# Data: maximum shift of a host atom and gap between filled and empty levels of oxygen interstitials

19 oxygen interstitials, maximum shift of a host atom and gap between filled and empty levels. All values calculated with PBEsol in Quantum ESPRESSO 7.5.

```
crystal    crystal structure                                                                     defect  max. shift of a host atom (Å)  gap between filled and empty levels (eV)
Cu2O                   Pn-3m                                           O interstitial, cell of 25 atoms                           0.40                                     0.000
GaAgO2                  R-3m                                           O interstitial, cell of 29 atoms                           0.30                                     0.122
InAlN2                  P3m1                                           O interstitial, cell of 37 atoms                           0.67                                     1.026
Ta2O5                   Cmmm                                           O interstitial, cell of 29 atoms                           0.72                                     2.186
ZrHfO4                I4_1md                                           O interstitial, cell of 25 atoms                           0.72                                     3.569
SnO2                  rutile                                           O interstitial, cell of 25 atoms                           0.72                                     0.981
ZrHfSi2O8              I-4m2                                           O interstitial, cell of 37 atoms                           0.73                                     3.794
Ga3InP4                P-43m                                           O interstitial, cell of 33 atoms                           0.45                                     1.153
Ge3N4                 P6_3/m                                           O interstitial, cell of 29 atoms                           0.43                                     1.763
Li2TaNbO6                 R3                                           O interstitial, cell of 41 atoms                           0.78                                     2.851
InP              zinc blende                                           O interstitial, cell of 33 atoms                           0.53                                     0.570
CoSi                   P2_13                                           O interstitial, cell of 33 atoms                           0.19                                     0.000
Sc2O3                   R-3c                                           O interstitial, cell of 41 atoms                           0.75                                     3.847
SiGeO4                  Cmmm    O interstitial, +2% biaxial strain in the (001) plane, cell of 25 atoms                           0.69                                     2.738
Si2GeSn3                P3m1                                           O interstitial, cell of 25 atoms                           0.52                                     0.091
SrTi2PbO6               Amm2                                           O interstitial, cell of 31 atoms                           0.84                                     1.719
Se                    P3_221                                           O interstitial, cell of 28 atoms                           0.36                                     0.371
Ag2O                P4_2/nnm  O interstitial, +1.5% biaxial strain in the (001) plane, cell of 25 atoms                           0.47                                     0.000
SnC                 wurtzite                                           O interstitial, cell of 37 atoms                           0.55                                     0.953
```

In most cases, the larger the maximum shift of a host atom, the larger the gap between filled and empty levels. The tendency does not hold for the O interstitial in SrTi2PbO6 and the O interstitial in ZrHfO4. Although the maximum shift of a host atom of the O interstitial in SrTi2PbO6 (0.84 Å) is larger than that of the O interstitial in ZrHfO4 (0.72 Å), its gap between filled and empty levels (1.719 eV) is smaller than that of the O interstitial in ZrHfO4 (3.569 eV). Of the crystals listed, the O interstitial in SrTi2PbO6 has the largest maximum shift of a host atom and the O interstitial in CoSi the smallest.